The table below lists the density of states near the Fermi level and change in volume per atom of 10 titanium-doped crystals, all calculated with r2SCAN+rVV10 in the unnamed plane-wave code.

| crystal | crystal structure | defect | DOS within 0.4 eV of the Fermi level (states/eV per atom) | change in volume (%) |
|---|---|---|---|---|
| NbCr2 | cubic Laves | Ti-doped, cell of 24 atoms | 0.81 | 1.41 |
| VO2 | P4_2/mnm | Ti-doped, cell of 24 atoms | 0.39 | 1.04 |
| V7Co | Im-3m | Ti-doped, cell of 32 atoms | 1.26 | 0.81 |
| Al2WMo5 | P-4m2 | Ti-doped, cell of 32 atoms | 0.40 | 0.06 |
| W2C | P-31m | Ti-doped, cell of 27 atoms | 0.49 | -0.09 |
| TaPd3 | I4/mmm | Ti-doped, cell of 36 atoms | 0.37 | -0.25 |
| Ge2Sb2Te5 | P-3m1 | Ti-doped, cell of 36 atoms | 0.32 | -0.42 |
| NbMoN2 | P-6m2 | Ti-doped, cell of 36 atoms | 0.41 | -0.44 |
| ZrTa2C3 | P-3m1 | Ti-doped, cell of 24 atoms | 0.29 | -1.72 |
| ZrHfH4 | Imma | Ti-doped, cell of 24 atoms | 0.23 | -2.67 |

Density of states near the Fermi level and change in volume per atom broadly go together here: a higher density of states near the Fermi level usually comes with a larger change in volume per atom. Ti-doped W2C goes against this: its density of states near the Fermi level is higher than that of Ti-doped VO2 (0.49 states/eV per atom against 0.39 states/eV per atom), yet its change in volume per atom is smaller (-0.09 % against 1.04 %). Likewise for Ti-doped NbMoN2 and Ti-doped TaPd3, where Ti-doped NbMoN2 has the higher density of states near the Fermi level of the two at 0.41 states/eV per atom (against 0.37 states/eV per atom for Ti-doped TaPd3) but a change in volume per atom of -0.44 %, which is smaller than the -0.25 % found for Ti-doped TaPd3. The highest density of states near the Fermi level in the table belongs to Ti-doped V7Co (1.26 states/eV per atom), and the lowest to Ti-doped ZrHfH4 (0.23 states/eV per atom).